**Table: longitudinal speed of sound, lattice parameter a, maximum zone-centre phonon frequency without LO shift and Young's modulus of crystals of space group Pm**

The following 11 crystals of space group Pm were calculated with GFN1-xTB in tblite. The table gives their longitudinal speed of sound, lattice parameter a, maximum zone-centre phonon frequency without LO shift and Young's modulus.

| crystal | longitudinal speed of sound (km/s) | a (Å) | max. phonon at Γ, no LO shift (cm⁻¹) | Young's modulus (GPa) |
|---|---|---|---|---|
| Si5PbN8 | 7.2 | 8.014 | 967.84 | 164.2 |
| Co3PtSi4 | 5.8 | 5.330 | 423.89 | 177.4 |
| Al2Ga3InP6 | 5.9 | 5.631 | 392.01 | 92.5 |
| Ga8Sb2As3P3 | 4.6 | 7.125 | 323.13 | 76.0 |
| HfSi5N8 | 7.4 | 7.943 | 964.07 | 147.3 |
| Al3BAs2P2 | 6.2 | 5.347 | 560.83 | 96.1 |
| Si5SnN8 | 8.0 | 7.827 | 931.18 | 188.9 |
| Ga2In2AsN3 | 4.4 | 5.912 | 472.40 | 75.0 |
| AlGa5SbAs5 | 4.4 | 7.108 | 345.14 | 69.4 |
| Al4As3P | 5.6 | 6.463 | 398.28 | 79.7 |
| Al2Ga2SbAs3 | 4.5 | 5.779 | 346.58 | 66.9 |

- Of the crystals listed, 4 contain silicon. Their mean longitudinal speed of sound is 7.1 km/s, while the others average 5.1 km/s.
- Ranked by Young's modulus, the crystals largely follow the same ranking in longitudinal speed of sound, but the match is not exact.
- Co3PtSi4 is an exception to this: its Young's modulus is higher than that of HfSi5N8 (177.4 GPa against 147.3 GPa), yet its longitudinal speed of sound is lower (5.8 km/s against 7.4 km/s).